In the following table I have gathered the distance to the site's neighbours and change in volume per atom of 13 point defects in crystals that contain tungsten, which were obtained from PBE+D3(BJ) calculations carried out in VASP 6.6.1.

| crystal | crystal structure | defect | mean distance to neighbours (Å) | change in volume (%) |
|---|---|---|---|---|
| WTe2 | Pmn2_1 | 6.25% Sb | 2.81 | -1.2 |
| WMoSeS3 | P3m1 | P-doped, cell of 36 atoms | 2.43 | -0.5 |
| TaW2MoS8 | P-6m2 | N-doped, cell of 36 atoms | 2.02 | -0.4 |
| W2Mo2Se3S5 | P3m1 | Br-doped, cell of 36 atoms | 2.62 | 0.0 |
| TaWSe4 | P-6m2 | I-doped, cell of 24 atoms | 2.75 | 0.2 |
| WMo3Se4S4 | P3m1 | 25% As | 2.57 | 0.3 |
| Nb2W2Se7S | Pm | 7.14% Sb | 2.92 | 0.5 |
| W2SeS3 | P3m1 | 16.7% Cl | 2.59 | 1.0 |
| W3MoSe2S6 | Pm | Br-doped, cell of 24 atoms | 2.66 | 1.4 |
| NbWTeS3 | P3m1 | 8.33% As | 2.56 | 1.6 |
| NbWTe2Se2 | P3m1 | Bi-doped, cell of 24 atoms | 2.91 | 3.8 |
| NbWSe4 | P-6m2 | Bi-doped, cell of 24 atoms | 2.78 | 4.9 |
| WTeS | C2/m | 25% In | 2.49 | 6.2 |

At 6.2 %, the change in volume per atom of WTeS with 25% In is the largest in the table, whereas WTe2 with 6.25% Sb has the smallest change in volume per atom, with -1.2 %. The change in volume per atom does not follow the distance to the site's neighbours in any obvious pattern across this set of crystals.